Crystals that contain sulfur: minimum direct gaps

Quantum ESPRESSO calculations with PW91 supplied the minimum direct gaps of the 6 crystals that contain sulfur tabulated below. All structures were first relaxed with r2SCAN. Only the formula is needed for the mean atomic mass, which is therefore not a result of the calculations.

```json
[
  {"crystal": "K2S (antifluorite)", "mean atomic mass (u)": 36.75, "minimum direct gap (eV)": 2.6},
  {"crystal": "ZnBeTeS (Cm)", "mean atomic mass (u)": 58.51, "minimum direct gap (eV)": 1.8},
  {"crystal": "Zn2SeS (P3m1)", "mean atomic mass (u)": 60.45, "minimum direct gap (eV)": 1.4},
  {"crystal": "SnS2 (I-42d)", "mean atomic mass (u)": 60.94, "minimum direct gap (eV)": 1.9},
  {"crystal": "Cd2SeS (P3m1)", "mean atomic mass (u)": 83.96, "minimum direct gap (eV)": 0.6},
  {"crystal": "Pb2TeS (P4/nmm)", "mean atomic mass (u)": 143.51, "minimum direct gap (eV)": 0.3}
]
```

The mean atomic mass and the minimum direct gap mostly move in opposite directions in this table. Against the trend, SnS2 combines a higher mean atomic mass than ZnBeTeS (60.94 u versus 58.51 u) with a larger minimum direct gap (1.9 eV versus 1.8 eV). In this set the minimum direct gap is largest for K2S (2.6 eV) and smallest for Pb2TeS (0.3 eV).